# Calculated formation energy and mean nearest-neighbour distance of crystals that contain manganese

We calculate the formation energy and mean nearest-neighbour distance of 13 crystals that contain manganese with MACE-MPA-0 in MACE, and the table below gives the results.

| crystal | structure | formation energy (eV/atom) | mean nearest-neighbour distance (Å) |
|---|---|---|---|
| Sc12MnCoTe4 | P-62m | -0.65 | 2.8356 |
| Mn3CoTe4 | C2/m | -0.10 | 2.7493 |
| Na4Li2MnCl8 | I4/mmm | -1.76 | 2.6681 |
| Mn2PtRuSb2 | Pmn2_1 | -0.06 | 2.6668 |
| Mn2TeS | P-6m2 | -0.28 | 2.6633 |
| MnCoSn2 | P6/mmm | -0.08 | 2.6374 |
| MnNi6Pt | Fm-3m | -0.11 | 2.5618 |
| MnFeCo6Ni6Pt2 | I-42m | -0.04 | 2.5135 |
| MnFe2Co2Ni | P4/mmm | 0.02 | 2.4697 |
| Li4Mn4As3P | Amm2 | -0.54 | 2.4681 |
| MnWSi2 | Amm2 | -0.12 | 2.4138 |
| MnFe2PtB4 | Pm | -0.23 | 1.9851 |
| Mg2MnB6 | C2/m | -0.18 | 1.9338 |

In this table, formation energy and mean nearest-neighbour distance show no clear relation. Whether all of these crystals can be made lies outside what such calculations show, and some are known only on paper.